### Outward shift of the neighbours and gap between filled and empty levels in a set of point defects in crystals that contain molybdenum

The table below lists the outward shift of the neighbours and gap between filled and empty levels of 17 point defects in crystals that contain molybdenum, all calculated with GFN1-xTB in tblite.

| crystal | crystal structure | defect | mean outward shift of neighbours (Å) | gap between filled and empty levels (eV) |
|---|---|---|---|---|
| WMoS4 | – | Mo-on-W antisite, sheet, cell of 36 atoms | 0.03 | 1.6 |
| W4MoSe5S5 | Cm | S-on-Se antisite (site 4 of 5), cell of 30 atoms | 0.00 | 1.5 |
| WMoSeS3 | P3m1 | W-on-Mo antisite, cell of 24 atoms | -0.03 | 1.4 |
| W2MoSe2S4 | – | S vacancy (site 2 of 4), sheet, cell of 26 atoms | -0.07 | 1.1 |
| W3MoSe2S6 | Cm | S vacancy (site 5 of 6), cell of 35 atoms | -0.08 | 0.8 |
| WMo3Se5S3 | P3m1 | S vacancy (site 3 of 3), cell of 35 atoms | -0.15 | 0.5 |
| W3MoSe5S3 | P3m1 | S vacancy (site 2 of 3), cell of 35 atoms | -0.12 | 0.5 |
| MoSeS | P6_3mc | Se vacancy, +1.5% biaxial strain in the (0001) plane, cell of 23 atoms | -0.13 | 0.5 |
| W3MoSe7S | P3m1 | Se vacancy (site 5 of 7), cell of 35 atoms | -0.17 | 0.3 |
| WMo3Se8 | Pmm2 | Se vacancy (site 4 of 4), cell of 23 atoms | -0.12 | 0.3 |
| W3MoS8 | Imm2 | S vacancy (site 1 of 4), cell of 23 atoms | -0.06 | 0.3 |
| W2Mo2Se3S5 | Pm | Se-on-Mo antisite (next to 5 S and 1 Se), cell of 24 atoms | -0.01 | 0.3 |
| W3MoSe4S4 | Cm | Se vacancy (site 4 of 4), cell of 23 atoms | -0.07 | 0.2 |
| W3MoSe3S5 | Cm | S vacancy (site 3 of 5), cell of 23 atoms | -0.06 | 0.2 |
| W2Mo2Se5S3 | P3m1 | S vacancy (site 3 of 3), cell of 35 atoms | -0.15 | 0.1 |
| W3MoSe6S2 | Pm | W vacancy (site 1 of 3), cell of 23 atoms | 0.02 | 0.0 |
| W2Mo2TeSe7 | P3m1 | W vacancy (next to 6 Se), cell of 35 atoms | 0.00 | 0.0 |

Comparing the outward shift of the neighbours with the gap between filled and empty levels does not show a clear pattern for these crystals. The largest outward shift of the neighbours we found belongs to the Mo-on-W antisite in WMoS4, at 0.03 Å. The smallest belongs to the Se vacancy in W3MoSe7S, at -0.17 Å.